What follows is a set of 15 films that contain cobalt, with the density of states near the Fermi level, work function, maximum atomic spin moment and surface energy of each worked out by calculation with PBE in VASP 6.6.1.

| crystal | crystal structure | film | DOS within 0.2 eV of the Fermi level (states/eV per atom) | work function (eV) | max. spin moment of an atom (μB) | surface energy (J/m²) |
|---|---|---|---|---|---|---|
| MnCoB2(100) | Pmn2_1 | 6.0 Å | 0.510 | 4.863 | 2.95 | 2.95 |
| CaCo2P2(100) | I4/mmm | 7.7 Å | 0.541 | 4.093 | 0.00 | 1.24 |
| CoNiPt(100) | Imm2 | 5.3 Å | 1.278 | 4.752 | 2.07 | 2.09 |
| CoNiF4(010) | Cmmm | 10.0 Å | 0.482 | 6.077 | 2.78 | 0.48 |
| CoRhAs(010) | Pnma | 3.8 Å | 1.254 | 4.675 | 1.45 | 1.41 |
| AlFeCo2(110) | P4/mmm | 6.1 Å | 0.745 | 4.755 | 2.83 | 2.16 |
| CoCu(11-20) | R-3m | 5.0 Å | 1.070 | 4.399 | 1.86 | 1.93 |
| CoCu2(001) | I4/mmm | 16.9 Å | 0.874 | 4.544 | 1.68 | 1.49 |
| Co2Pd(10-10) | CdI2 type | 6.8 Å | 1.126 | 4.701 | 1.97 | 1.88 |
| Al2CoAg(110) | P4/mmm | 8.2 Å | 0.507 | 4.687 | 0.13 | 1.39 |
| FeCo2Se4(001) | C2/m | 10.7 Å | 0.893 | 4.905 | 1.53 | 0.93 |
| Al3CoNi2(010) | Cmmm | 6.1 Å | 0.498 | 4.859 | 0.00 | 1.59 |
| FeCoNi2B2(110) | Fmm2 | 5.4 Å | 0.873 | 4.565 | 2.66 | 2.43 |
| Co2Ir(001) | C2/c | 4.2 Å | 1.234 | 5.116 | 1.85 | 2.12 |
| FeCo(010) | Amm2 | 6.0 Å | 0.930 | 4.816 | 2.81 | 2.29 |

CoNiF4(010) (2.78 μB) and AlFeCo2(110) (2.83 μB) are a near match in maximum atomic spin moment. In surface energy, however, they stand well apart, at 0.48 J/m² and 2.16 J/m². On the whole, crystals with a larger maximum atomic spin moment also have a higher surface energy, though the rule is not strict. The comparison of CoNiF4(010) with Al3CoNi2(010) goes against the trend. With 2.78 μB to 0.00 μB, CoNiF4(010) has the larger maximum atomic spin moment, but with 0.48 J/m² to 1.59 J/m², its surface energy is the lower of the two. Averaged over the 3 crystals that contain aluminium, the maximum atomic spin moment is 0.99 μB. For the others, it is 1.97 μB.